# Minimum optical phonon frequency, Debye temperature and Young's modulus for a set of crystals of space group Cmmm

Calculated values of minimum optical phonon frequency, Debye temperature and Young's modulus are reported here for 10 crystals of space group Cmmm. All calculations used MACE-MPA-0 as implemented in MACE 0.3.16.

```
crystal     min. optical phonon at Γ (cm⁻¹)  elastic Debye temperature (K)  Young's modulus (GPa)
ZnFe5                                 96.53                         432.19                    184
HfSn3Se8                             -58.20                         136.93                     25
VW3Si8                               117.19                         626.63                    430
MnFeNiPt                              77.29                         351.97                    187
Hf3TiB4                              106.25                         430.88                    236
ZrTiNi4Si4                           108.11                         521.42                    216
MnCo2Ni5                             115.25                         501.03                    252
Fe2Ni9Pt                              90.43                         448.01                    242
Ni3IrSi8                              56.29                         373.55                    116
HfWSi4                               109.27                         491.49                    292
```

Of all entries, VW3Si8 shows the highest minimum optical phonon frequency (117.19 cm⁻¹) and HfSn3Se8 the lowest (-58.20 cm⁻¹). The data show a tendency for Debye temperature to increase with minimum optical phonon frequency: entries with a higher minimum optical phonon frequency mostly have a higher Debye temperature. Compared with Fe2Ni9Pt, Hf3TiB4 has a higher minimum optical phonon frequency (106.25 cm⁻¹ against 90.43 cm⁻¹) but a lower Debye temperature (430.88 K against 448.01 K), contrary to the tendency. Negative entries in the phonon frequency table denote imaginary frequencies. Where one appears, the structure is not stable in the form given.